# Effective electron mass and band gap across crystals that contain rubidium

We calculated the effective electron mass and band gap for 10 crystals that contain rubidium, using LAK in VASP 6.6.1, and collected the results in the table that follows. The geometries used here come from an earlier relaxation with PBEsol. The mean atomic mass column is different from the others, since it comes straight from the formula rather than from any calculation.

```
crystal,electron mass (mₑ),mean atomic mass (u),band gap (eV)
Rb2Ge2I3Br3 (Cm),0.1,93.66,0.5
Rb2PbO3 (Cmcm),0.5,71.02,1.8
RbLaO2 (R-3m),0.7,64.09,3.8
RbLaMg4As4 (P2/m),0.5,62.13,1.5
RbYMg4As4 (P2/m),0.4,57.13,1.3
Rb2Ni3S4 (Fmmm),1.1,52.81,1.2
CsRbSnF6 (P3m1),0.6,50.12,6.5
CsRbZrF6 (P3m1),2.9,47.07,7.7
RbScO2 (R-3m),0.6,40.61,3.9
RbHSO4 (P2_1/c),0.5,26.08,6.1
```

Of all the crystals here, the band gap is largest for CsRbZrF6 (7.7 eV) and smallest for Rb2Ge2I3Br3 (0.5 eV). Looking across the table, a larger band gap tends to come with a lower mean atomic mass. Compare Rb2PbO3 with Rb2Ni3S4. The band gap is larger for Rb2PbO3 (1.8 eV against 1.2 eV), but the mean atomic mass of Rb2PbO3 is higher (71.02 u against 52.81 u).